The table lists the minimum direct gap and effective electron mass of 6 crystals of space group P3m1, calculated with LDA in Quantum ESPRESSO. Before these calculations, the crystal structures were relaxed with r2SCAN. Only the mean atomic mass is taken from the formula. The calculations do not supply it.

\begin{tabular}{lrrr}
\hline
crystal & minimum direct gap (eV) & electron mass (mₑ) & mean atomic mass (u) \\
\hline
ZrHfTiO6 & 1.953 & 1.746 & 46 \\
Sc5Al3N8 & 1.804 & 0.581 & 26 \\
YScGaN3 & 1.695 & 0.356 & 41 \\
ScInO3 & 2.139 & 0.346 & 42 \\
ScIn3N4 & 0.548 & 0.108 & 56 \\
Mg3Cd3Te5Se & 0.532 & 0.098 & 94 \\
\hline
\end{tabular}

Where the minimum direct gap is larger, the effective electron mass tends to be larger as well. ScInO3 and Sc5Al3N8 go against it. Although the minimum direct gap of ScInO3 (2.139 eV) is larger than that of Sc5Al3N8 (1.804 eV), its effective electron mass (0.346 mₑ) is smaller than the 0.581 mₑ of Sc5Al3N8. ScInO3 has the largest minimum direct gap in the table, 2.139 eV. Mg3Cd3Te5Se has the smallest minimum direct gap, 0.532 eV.